### Crystals with the cubic perovskite structure: Young's modulus, bulk modulus and lattice parameter a

Given below: Young's modulus, bulk modulus and lattice parameter a of 14 crystals with the cubic perovskite structure. All values were calculated with PET-OMat-S, using UPET 0.3.1.

| crystal | Young's modulus (GPa) | bulk modulus (GPa) | a (Å) |
|---|---|---|---|
| KSnF3 | 38.41 | 42.62 | 4.73 |
| KMnF3 | 73.36 | 60.52 | 4.26 |
| KNiF3 | 100.41 | 74.74 | 4.07 |
| CsPbBr3 | 20.84 | 18.39 | 6.01 |
| RuPbO3 | 139.67 | 164.80 | 3.99 |
| KZnF3 | 84.35 | 70.62 | 4.13 |
| BaRuO3 | 182.69 | 150.78 | 4.05 |
| KCdF3 | 55.97 | 55.52 | 4.47 |
| PbTiO3 | 227.71 | 169.92 | 3.97 |
| LaAlO3 | 310.85 | 192.48 | 3.81 |
| CsSrI3 | 13.73 | 12.81 | 6.48 |
| FeBiTe3 | 22.03 | 54.76 | 5.12 |
| CaTlF3 | 61.43 | 50.16 | 4.51 |
| SrNbO3 | 187.28 | 167.80 | 4.09 |

Bulk modulus and Young's modulus mostly rise together: a higher bulk modulus usually means a higher Young's modulus. An exception: the bulk modulus of RuPbO3 is higher than that of BaRuO3 (164.80 GPa against 150.78 GPa), but its Young's modulus is lower (139.67 GPa against 182.69 GPa). For the 5 crystals that contain oxygen, the bulk modulus averages 169.16 GPa. For the remaining crystals it averages 48.90 GPa. The bulk modulus is highest for LaAlO3 (192.48 GPa) and lowest for CsSrI3 (12.81 GPa).